For 11 crystals that contain iodine, the densities of states near the Fermi level listed here come from calculations with PBE, carried out in CP2K 2026.2. All values refer to crystal structures that were relaxed beforehand with rev-vdW-DF2. The mean atomic mass does not come from the calculations at all but simply from the composition in the formula. Whether all of these crystals can be produced is a question such calculations leave open. Some of them are, for now, purely hypothetical.

| crystal | structure | DOS within 0.2 eV of the Fermi level (states/eV per atom) | mean atomic mass (u) |
|---|---|---|---|
| ScInPI | P-6m2 | 0.316 | 79.4 |
| ScInAsI | P-6m2 | 0.368 | 90.4 |
| SiSeI2 | C2/m | 0.438 | 90.2 |
| SiSI2 | C2/m | 0.442 | 78.5 |
| Cr2TeI2O | Pmm2 | 0.541 | 83.6 |
| ScInBiI | P-6m2 | 0.602 | 123.9 |
| W4PI | P4mm | 0.668 | 148.9 |
| NbIN | P-6m2 | 0.677 | 77.9 |
| Ru2I3Cl3 | Amm2 | 0.712 | 86.1 |
| NbPI | P-6m2 | 0.959 | 83.6 |
| TiWP2I2 | P-6m2 | 1.361 | 91.2 |

Knowing the density of states near the Fermi level of a crystal here says little about its mean atomic mass, as the two do not follow each other in any clear way. Although W4PI and NbIN share almost the same density of states near the Fermi level, namely 0.668 states/eV per atom and 0.677 states/eV per atom, they differ markedly in mean atomic mass, with 148.9 u and 77.9 u. The 3 crystals in the table that contain indium have a mean density of states near the Fermi level of 0.429 states/eV per atom, compared with 0.725 states/eV per atom for the rest. The highest density of states near the Fermi level in the table belongs to TiWP2I2, at 1.361 states/eV per atom, while ScInPI sits at the other end with 0.316 states/eV per atom.